**Films that contain oxygen: electron affinity, minimum direct gap and ionisation energy**

For 11 films that contain oxygen, I calculated the electron affinity, minimum direct gap and ionisation energy with HISS+SOC in the unnamed code. The results are in the table below. For the structures themselves, I relied on an earlier relaxation with HSE06.

| crystal | crystal structure | film | electron affinity (eV) | minimum direct gap (eV) | ionisation energy (eV) |
|---|---|---|---|---|---|
| HfO2(101) | P4_2/nmc | 5.8 Å | 1.55 | 6.99 | 8.205 |
| InBiO3(11-20) | R3c | 8.8 Å | 3.28 | 4.02 | 7.302 |
| TaGaO4(010) | P2/c | 16.7 Å | 3.62 | 5.84 | 9.457 |
| BiVO4(100) | I4_1/amd | 7.3 Å | 4.05 | 4.66 | 8.698 |
| CdSnO3(11-20) | R3c | 8.3 Å | 4.99 | 3.08 | 8.073 |
| Ba4P2O(110) | Cmce | 6.5 Å | 1.44 | 1.40 | 2.831 |
| CaSnO3(10-11) | R-3 | 4.5 Å | 1.41 | 4.74 | 6.090 |
| Ba3Lu2O6(101) | I4/mmm | 8.4 Å | 1.05 | 4.46 | 5.448 |
| Bi2SeO6(110) | Ccce | 10.7 Å | 3.79 | 4.20 | 7.989 |
| NbGaO4(010) | P2/c | 11.1 Å | 4.04 | 5.20 | 9.232 |
| Ca2PtO4(100) | Pbam | 11.4 Å | 3.59 | 2.27 | 5.746 |

The electron affinity is largest for CdSnO3(11-20) and smallest for Ba3Lu2O6(101), at 4.99 eV and 1.05 eV. There is a general tendency for the ionisation energy to be higher where the electron affinity is larger.

This does not hold for CdSnO3(11-20) and TaGaO4(010). The electron affinity of CdSnO3(11-20) is larger, at 4.99 eV against 3.62 eV, but its ionisation energy is lower, at 8.073 eV against 9.457 eV. TaGaO4(010) and Ca2PtO4(100) have nearly the same electron affinity (3.62 eV and 3.59 eV) but clearly different values of ionisation energy (9.457 eV and 5.746 eV).